Below are the electron affinity, band gap and ionisation energy of 7 films that contain nitrogen. Every value was computed with PBE+rVV10L using VASP 6.6.1. The crystal structures were relaxed beforehand with PBEsol.

```
crystal                crystal structure                    film  electron affinity (eV)  band gap (eV)  ionisation energy (eV)
ScN(110)                       rock salt                   9.5 Å                    3.03            0.4                    3.41
YIn2N3(010)                         Immm                   7.2 Å                    3.71            0.4                    4.11
ScAlIn2N4(010)                         –   8 Å, N at the surface                    3.73            1.2                    4.90
MgSnN2(11-20)                        R3m                   6.8 Å                    4.68            0.4                    5.10
InAlN2(110)                        I-42d                   6.6 Å                    4.33            1.0                    5.29
Sc5Al5In10Sb4N16(010)                  –  8 Å, Sb at the surface                    4.42            0.9                    5.33
InN(11-20)                      wurtzite                   7.1 Å                    4.87            0.5                    5.39
```

InN(11-20) has the largest electron affinity in the table, at 4.87 eV, while ScN(110) has the smallest electron affinity, at 3.03 eV. On the whole, crystals with a larger electron affinity also have a higher ionisation energy, though the trend is not strict.

Comparing MgSnN2(11-20) and InAlN2(110) shows an exception. The electron affinity is larger for MgSnN2(11-20) (4.68 eV) than for InAlN2(110) (4.33 eV). The ionisation energy, however, is lower for MgSnN2(11-20) (5.10 eV) than for InAlN2(110) (5.29 eV). Taking only the 3 crystals that contain scandium, the mean electron affinity is 3.73 eV. For the others it is 4.40 eV.